# Tabulated defect formation energy and maximum shift of a host atom for palladium vacancies in crystals that contain palladium

The table below lists the defect formation energy and maximum shift of a host atom of 11 palladium vacancies in crystals that contain palladium. All values were calculated with PET-OMat-S using UPET 0.3.1.

```
crystal	crystal structure	defect	defect formation energy (eV)	max. shift of a host atom (Å)
PdSe2	Pa-3	Pd vacancy, cell of 23 atoms	-0.07	0.10
PdSb	NiAs type	Pd vacancy, cell of 31 atoms	0.17	0.14
NiPdAs	P-62m	Pd vacancy, cell of 26 atoms	0.41	0.19
AuPd	R-3m	Pd vacancy, −0.5% biaxial strain in the (0001) plane, cell of 31 atoms	1.05	0.04
PdPt2	I4/mmm	Pd vacancy, cell of 26 atoms	1.06	0.07
MnFePd6	Fm-3m	Pd vacancy, cell of 31 atoms	1.56	0.06
Fe4CoNi2Pd	Amm2	Pd vacancy, cell of 31 atoms	1.58	0.22
CoNi9Pd2	P4/mmm	Pd vacancy, cell of 47 atoms	1.60	0.08
Ti2PdIrSi4	Pm	Pd vacancy, cell of 31 atoms	1.71	0.62
ZrPd3	Cu3Au type	Pd vacancy, cell of 31 atoms	2.37	0.04
K2PdCl4	P4/mmm	Pd vacancy, +0.75% biaxial strain in the (001) plane, cell of 27 atoms	3.21	0.19
```

The values of the maximum shift of a host atom are scattered without apparent order when they are set against the defect formation energy.